# Crystals that contain sulfur: density and mean nearest-neighbour distance

I calculated the density and mean nearest-neighbour distance for 10 crystals that contain sulfur with MACE-MPA-0, using MACE, and list the results below. The mean atomic mass needs no calculation. I derived it from the formula of each crystal.

```
crystal	structure	mean atomic mass (u)	density (g/cm³)	mean nearest-neighbour distance (Å)
Zn2BeS3	P3m1	39.3	3.6	2.23
MgZn4CdS6	C2	49.2	3.8	2.38
MgCd3S4	P-43m	61.2	4.0	2.51
Ni5S8	C2/m	42.3	4.4	2.27
CaHfS3	Pnma	62.9	4.8	2.57
Cd2PbSeS2	P3m1	95.9	5.3	2.65
MgPbS2	Pmmn	73.9	5.4	2.68
Cu2HgGeSeS3	Cm	71.9	5.6	2.35
InAuTeS	R3m	117.9	6.2	2.57
Pb4SeS3	R-3m	125.5	7.4	3.03
```

The mean nearest-neighbour distance is largest for Pb4SeS3 and smallest for Zn2BeS3. As a rule, a larger mean nearest-neighbour distance goes with a higher mean atomic mass in this table, with some exceptions.

MgCd3S4 goes against this. Its mean nearest-neighbour distance is larger than that of Cu2HgGeSeS3 (2.51 Å against 2.35 Å), yet its mean atomic mass is lower (61.2 u against 71.9 u). MgPbS2 and InAuTeS likewise go against the tendency. Although MgPbS2 has the larger mean nearest-neighbour distance of the two, at 2.68 Å versus 2.57 Å for InAuTeS, its mean atomic mass of 73.9 u is lower than that of InAuTeS, which is 117.9 u.